# Table of bulk modulus, lattice parameter c, mean nearest-neighbour distance and Poisson's ratio for crystals of space group Cmmm

We calculate the bulk modulus, lattice parameter c, mean nearest-neighbour distance and Poisson's ratio of 7 crystals of space group Cmmm with PET-MAD-S 1.6+D3(BJ) in UPET 0.3.1, and the table below gives the results.

```
crystal,bulk modulus (GPa),c (Å),mean nearest-neighbour distance (Å),Poisson's ratio
SiGeSn2O8,242.2,5.99,1.855,0.2740
TiSnF8,50.7,5.63,1.873,0.1767
HfSiSn2O8,233.0,6.17,1.909,0.2767
SiSn2PbO8,207.9,6.27,1.919,0.2914
TaBiF8,54.1,7.33,2.004,0.3451
NaBiS2,47.5,8.13,2.807,0.2491
K2Ca2BrCl5,25.2,5.30,2.818,0.3736
```

We see bulk modulus and mean nearest-neighbour distance move in opposite directions in most rows: a crystal with a higher bulk modulus usually has a smaller mean nearest-neighbour distance. SiSn2PbO8 and TiSnF8 go against this tendency. The bulk modulus of SiSn2PbO8 is higher (207.9 GPa against 50.7 GPa), yet its mean nearest-neighbour distance is larger (1.919 Å against 1.873 Å).